The following table reports the surface energy and mean nearest-neighbour distance of 12 films that contain nickel. All values were computed at the SevenNet-0 level with SevenNet.

| crystal | crystal structure | film | surface energy (J/m²) | mean nearest-neighbour distance (Å) |
|---|---|---|---|---|
| NiRuSi2(010) | Pmn2_1 | 10.9 Å | 1.8 | 2.3682 |
| BeNi(110) | CsCl type | 5.5 Å | 2.3 | 2.2269 |
| Ni3CuSn2(11-20) | P-6m2 | 4.3 Å | 0.6 | 2.5412 |
| AlNiAg(110) | I4mm | 10.6 Å | 1.3 | 2.4873 |
| Nb2Ni(100) | I4/mcm | 6.2 Å | 2.3 | 2.5265 |
| NiSi(001) | P2_13 | 8.9 Å | 0.6 | 2.3133 |
| Al6Co2NiRu3(10-10) | P-3m1 | 7.1 Å | 2.3 | 2.4271 |
| NiPd(001) | Pmmn | 16.2 Å | 1.4 | 2.5192 |
| FeNi3(100) | I4/mmm | 3.5 Å | 2.0 | 2.4333 |
| FeCoNi(110) | I4mm | 6.9 Å | 1.9 | 2.4296 |
| GaNi2Sb(100) | Pmn2_1 | 5.4 Å | 1.0 | 2.4245 |
| Ni2PI(010) | Cm | 5.6 Å | 0.6 | 2.2520 |

The mean nearest-neighbour distance is largest for Ni3CuSn2(11-20) (2.5412 Å) and smallest for BeNi(110) (2.2269 Å). Within this set, the mean nearest-neighbour distance does not vary in any consistent way with the surface energy.